The table below lists the elastic constant C11 and formation energy of 14 crystals that contain nickel, calculated with PET-OMat-S in UPET.

<table>
<tr><th>crystal</th><th>structure</th><th>C11 (GPa)</th><th>formation energy (eV/atom)</th></tr>
<tr><td>MnNiAgGe</td><td>F-43m</td><td>97</td><td>0.10</td></tr>
<tr><td>Zr2NiPd</td><td>P4/mmm</td><td>112</td><td>-0.48</td></tr>
<tr><td>NiCu2</td><td>fluorite</td><td>138</td><td>0.44</td></tr>
<tr><td>Ni2RuGe6</td><td>P-3m1</td><td>143</td><td>-0.14</td></tr>
<tr><td>MnAlNiPd</td><td>P4mm</td><td>175</td><td>-0.45</td></tr>
<tr><td>Al4Ni3Ag</td><td>P4/mmm</td><td>187</td><td>-0.50</td></tr>
<tr><td>CoNiRuSi6</td><td>P3m1</td><td>195</td><td>-0.37</td></tr>
<tr><td>Co2Ni</td><td>I4/mcm</td><td>200</td><td>0.23</td></tr>
<tr><td>AlNi</td><td>CsCl type</td><td>204</td><td>-0.66</td></tr>
<tr><td>Al6CoNi4Pt</td><td>P4/mmm</td><td>205</td><td>-0.69</td></tr>
<tr><td>Ni7Sn4</td><td>P-6m2</td><td>226</td><td>-0.18</td></tr>
<tr><td>Fe3NiP</td><td>Pm-3m</td><td>261</td><td>0.46</td></tr>
<tr><td>MnNi9Pt2</td><td>P4/mmm</td><td>263</td><td>-0.08</td></tr>
<tr><td>MnFe2Ni12Pt</td><td>R-3m</td><td>333</td><td>-0.08</td></tr>
</table>

The formation energy does not appear to follow the elastic constant C11 in any clear way across this table. Compare Co2Ni with AlNi: their elastic constant C11 is almost the same, 200 GPa against 204 GPa, while their formation energy stands well apart, 0.23 eV/atom against -0.66 eV/atom.